Computed volume per atom and density across crystals that contain tin

Calculations with PBE in VASP gave the volume per atom and density shown here. The set covers 16 crystals that contain tin. Mean atomic mass is a property of the formula, not an output of the calculations.

| crystal | volume per atom (Å³) | mean atomic mass (u) | density (g/cm³) |
|---|---|---|---|
| HfSn3O8 (Pmm2) | 11.76 | 55 | 7.8 |
| SnO (rock salt) | 16.67 | 67 | 6.7 |
| GeSnO2 (P4mm) | 16.83 | 56 | 5.5 |
| ZnSn2N2 (P6/mmm) | 17.30 | 66 | 6.4 |
| Ti2Sn (P-62m) | 19.25 | 71 | 6.2 |
| Sn3C (Im-3m) | 22.90 | 92 | 6.7 |
| Sn3PbSe4 (I4/mmm) | 28.43 | 110 | 6.4 |
| Sn3Te (P4/mmm) | 28.47 | 121 | 7.1 |
| Sc2SnSe5 (P4mm) | 31.26 | 75 | 4.0 |
| Sn4Se (Fd-3m) | 31.85 | 111 | 5.8 |
| GeSn3Se (Pm-3m) | 33.91 | 102 | 5.0 |
| SnTe3 (P31m) | 34.53 | 125 | 6.0 |
| NaSnBr3 (cubic perovskite) | 39.89 | 76 | 3.2 |
| Sn4Te (Pm-3m) | 40.28 | 120 | 5.0 |
| CsSn2 (R-3m) | 45.78 | 123 | 4.5 |
| Cs4Sn (Pm-3m) | 92.02 | 130 | 2.3 |

- The density spans from 2.3 g/cm³ for Cs4Sn to 7.8 g/cm³ for HfSn3O8.
- A higher density usually goes with a smaller volume per atom in this table.
- Compare Sn3Te and GeSnO2. Sn3Te has the higher density, 7.1 g/cm³ against 5.5 g/cm³. Its volume per atom, 28.47 Å³, is still larger than the 16.83 Å³ of GeSnO2.
- Density equals mean atomic mass divided by volume per atom. Sn3Te has more volume per atom than GeSnO2. But its atoms are heavier on average, 121 u against 56 u. So Sn3Te is denser.
- Likewise, SnTe3 does not follow the tendency when set against Sc2SnSe5. Its density is 6.0 g/cm³, while Sc2SnSe5 has 4.0 g/cm³. So SnTe3 has the higher density. Its volume per atom of 34.53 Å³ is still larger than the 31.26 Å³ of Sc2SnSe5.
- SnTe3 takes more room per atom than Sc2SnSe5. Its mean atomic mass is higher, 125 u against 75 u. Since density is mass over volume per atom, SnTe3 ends up denser.
- The 3 crystals that contain oxygen have a mean density of 6.7 g/cm³. The rest average 5.3 g/cm³.